## Elastic constant C13 and minimum optical phonon frequency of selected crystals that contain aluminium

For 7 crystals that contain aluminium I calculated elastic constant C13 and minimum optical phonon frequency with PET-OMat-S. The runs were done in UPET, and the results are in the table.

```
crystal    structure  C13 (GPa)  min. optical phonon at Γ (cm⁻¹)
AlHgSbS          R3m         26                             27.2
AlCuAg2        I-4m2         86                            102.3
Ti2AlW        P4/mmm         93                            184.3
AlGaInN3        P4mm         94                             66.7
TaAl4Co         R-3m        110                            135.0
Hf4AlN3     P6_3/mmc        119                             35.4
ZrAl2W3C2       P3m1        140                             58.4
```

Of all entries, ZrAl2W3C2 has the highest elastic constant C13, at 140 GPa. AlHgSbS has the lowest, at 26 GPa. There is no discernible trend of minimum optical phonon frequency with elastic constant C13 among these entries. The elastic constant C13 of Ti2AlW (93 GPa) is close to that of AlGaInN3 (94 GPa). Their minimum optical phonon frequency values, 184.3 cm⁻¹ and 66.7 cm⁻¹, are not.